Calculations with LDA in VASP 6.6.1 were carried out for 9 crystals of four elements. The table gives the resulting effective hole mass, minimum direct gap and volume per atom.

| crystal | structure | hole mass (mₑ) | minimum direct gap (eV) | volume per atom (Å³) |
|---|---|---|---|---|
| Lu2AlGaO6 | C2/m | 2.1 | 4.0 | 10.51 |
| AlGaIn2O6 | P-6m2 | 1.8 | 2.4 | 10.97 |
| Hf2NbIrO8 | Cmm2 | 1.4 | 0.6 | 11.58 |
| Cs2RbBiF6 | Fm-3m | 1.2 | 4.7 | 21.85 |
| YAlGa2As4 | Pm | 0.7 | 0.7 | 24.64 |
| Mg6ZnCdS8 | Cmmm | 0.5 | 0.8 | 17.03 |
| Ba2TaAsO6 | Fm-3m | 0.3 | 2.1 | 13.76 |
| Ga3InAs2P2 | Amm2 | 0.1 | 0.5 | 22.13 |
| ScSb3Te5Se | Pm | 0.1 | 0.4 | 29.40 |

The largest volume per atom in the table belongs to ScSb3Te5Se, at 29.40 Å³. The smallest belongs to Lu2AlGaO6, at 10.51 Å³. There is a general tendency for the volume per atom to be smaller in crystals whose effective hole mass is larger. The tendency does not hold for Cs2RbBiF6 and Ba2TaAsO6. Although the effective hole mass of Cs2RbBiF6 is larger (1.2 mₑ, compared with 0.3 mₑ), its volume per atom of 21.85 Å³ is larger than the 13.76 Å³ of Ba2TaAsO6.